Calculated density, volume per atom and band gap for crystals that contain oxygen

For 7 crystals that contain oxygen I computed the density, volume per atom and band gap with TPSSh in VASP, and the results are collected in the table below.

| crystal | structure | density (g/cm³) | volume per atom (Å³) | band gap (eV) |
|---|---|---|---|---|
| GaAgO2 | R-3m | 7.21 | 12.064 | 1.478 |
| NaNbO3 | P4mm | 4.35 | 12.499 | 2.598 |
| KNbO3 | P4mm | 4.61 | 12.979 | 2.427 |
| YAlCO | P6_3mc | 4.47 | 13.357 | 1.998 |
| CsNbO3 | P4mm | 5.01 | 18.166 | 2.524 |
| CaAlAsO | P6_3mc | 3.50 | 18.713 | 2.804 |
| CaInAsO | P6_3mc | 4.75 | 21.477 | 1.421 |

As a rough rule in this table, the density is lower for crystals whose band gap is larger, although not every pair follows it. The trend breaks for CsNbO3 relative to YAlCO, where a larger band gap (2.524 eV rather than 1.998 eV) comes with a density that is higher, namely 5.01 g/cm³ rather than 4.47 g/cm³. Taking only the 3 crystals that contain niobium, the average band gap is 2.516 eV, compared with 1.925 eV for those that do not. CaAlAsO has the largest band gap in the table at 2.804 eV, while CaInAsO has the smallest at 1.421 eV.